## Crystals of space group P6_222, calculated density and volume per atom

Calculated values of density and volume per atom for 13 crystals of space group P6_222 follow. Method: PBE. Program: VASP. Unlike the other columns, the mean atomic mass comes from the formula alone.

\begin{tabular}{lrrr}
\hline
crystal & density (g/cm³) & mean atomic mass (u) & volume per atom (Å³) \\
\hline
LiF & 2.33 & 12.97 & 9.2 \\
SiC & 3.44 & 20.05 & 9.7 \\
MgO & 3.10 & 20.15 & 10.8 \\
BP & 3.20 & 20.89 & 10.8 \\
Al & 2.15 & 26.98 & 20.9 \\
Si & 2.58 & 28.09 & 18.1 \\
VSi2 & 4.64 & 35.70 & 12.8 \\
MoSi2 & 6.22 & 50.71 & 13.5 \\
InP & 5.11 & 72.90 & 23.7 \\
TaSi2 & 8.95 & 79.04 & 14.7 \\
WSi2 & 9.76 & 80.00 & 13.6 \\
TaGe2 & 11.00 & 108.74 & 16.4 \\
Te & 4.55 & 127.60 & 46.6 \\
\hline
\end{tabular}

A higher density tends to go with a higher mean atomic mass. The tendency fails for SiC compared with Al: density 3.44 g/cm³ against 2.15 g/cm³, yet mean atomic mass 20.05 u against 26.98 u, so its mean atomic mass is lower despite its higher density. Although its atoms are heavier, Al is the less dense of the two because they take up more room: 20.9 Å³ per atom against 9.7 Å³ for SiC. Likewise, the density of MoSi2 is higher than that of Te (6.22 g/cm³ against 4.55 g/cm³), while its mean atomic mass is lower (50.71 u against 127.60 u). More room per atom makes Te the less dense crystal: 46.6 Å³, compared with 13.5 Å³ for MoSi2. This more than offsets its heavier atoms. TaGe2 has the highest density in the table (11.00 g/cm³), Al the lowest density (2.15 g/cm³).